## Crystals that contain yttrium, formation energy and shear modulus

The following 10 crystals that contain yttrium are listed with their formation energy and shear modulus, as calculated in SevenNet with SevenNet-0.

\begin{tabular}{lrr}
\hline
crystal & formation energy (eV/atom) & shear modulus (GPa) \\
\hline
YTiCoNi (Pmc2\_1) & -0.243 & 20 \\
LaYTe2O2 (Aea2) & -2.420 & 27 \\
Y3InP4 (Pm-3m) & -1.247 & 42 \\
La2YAlO6 (R-3) & -3.353 & 49 \\
ThYNi4B4C2 (Cmmm) & -0.538 & 56 \\
Y3GaO6 (R3) & -3.078 & 57 \\
YScSi2O7 (C2/c) & -3.219 & 58 \\
YScAl2N4 (P2/m) & -1.384 & 85 \\
Lu2YN3 (Immm) & -1.855 & 103 \\
YSc2Al2N5 (C2/m) & -1.489 & 104 \\
\hline
\end{tabular}

The formation energy of YTiCoNi, −0.243 eV/atom, is the highest in the table. That of La2YAlO6, −3.353 eV/atom, is the lowest. Shear modulus and formation energy show no clear relation in this table.